## Calculated values of mean nearest-neighbour distance and density of states near the Fermi level for crystals that contain iridium

The table below gives the mean nearest-neighbour distance and density of states near the Fermi level for 9 crystals that contain iridium. All values were obtained from PBE calculations carried out in VASP.

\begin{tabular}{lrrr}
\hline
crystal & structure & mean nearest-neighbour distance (Å) & DOS within 0.2 eV of the Fermi level (states/eV per atom) \\
\hline
NiIr5 & P-6m2 & 2.661 & 1.3 \\
NiIr3Si4 & R3 & 2.434 & 0.3 \\
Cu5Ir & R-3m & 2.431 & 0.6 \\
Al4NiIrRu2 & R-3m & 2.543 & 0.2 \\
CaIrSO2 & P4/mmm & 2.235 & 0.8 \\
Ni2PtIrSi4 & Pm & 2.357 & 0.3 \\
TiCo3Ir3Mo & P-4m2 & 2.625 & 0.7 \\
Ir2Si3 & P-3m1 & 2.435 & 0.2 \\
NiIrSiGe & P2\_1/m & 2.377 & 0.3 \\
\hline
\end{tabular}

We find no evident connection between the mean nearest-neighbour distance and the density of states near the Fermi level for this set of crystals. Among the crystals considered, NiIr5 has the largest mean nearest-neighbour distance (2.661 Å), whereas CaIrSO2 has the smallest mean nearest-neighbour distance (2.235 Å).